The table lists the formation energy and mean nearest-neighbour distance of 6 crystals that contain germanium, calculated with MACE-MPA-0 in MACE 0.3.16.

| crystal | formation energy (eV/atom) | mean nearest-neighbour distance (Å) |
|---|---|---|
| GeBi4 (I4/mmm) | 0.1581 | 3.24 |
| Cr3Ge (Cu3Au type) | 0.1444 | 2.59 |
| VPd4Ge (P-6m2) | −0.2619 | 2.58 |
| SiGeSn (P3m1) | 0.0919 | 2.50 |
| HfSi3GeSnN8 (Pm) | −0.6896 | 1.80 |
| GeO2 (P6_322) | −1.7648 | 1.75 |

Of the crystals listed, GeBi4 has the highest formation energy, 0.1581 eV/atom, and GeO2 has the lowest, −1.7648 eV/atom. Sorted by formation energy, the crystals fall roughly into the same order by mean nearest-neighbour distance. A higher formation energy usually comes with a larger mean nearest-neighbour distance. The tendency does not hold for SiGeSn and VPd4Ge. The formation energy of SiGeSn, 0.0919 eV/atom, is higher than that of VPd4Ge, −0.2619 eV/atom, but its mean nearest-neighbour distance, 2.50 Å, is smaller than the 2.58 Å of VPd4Ge.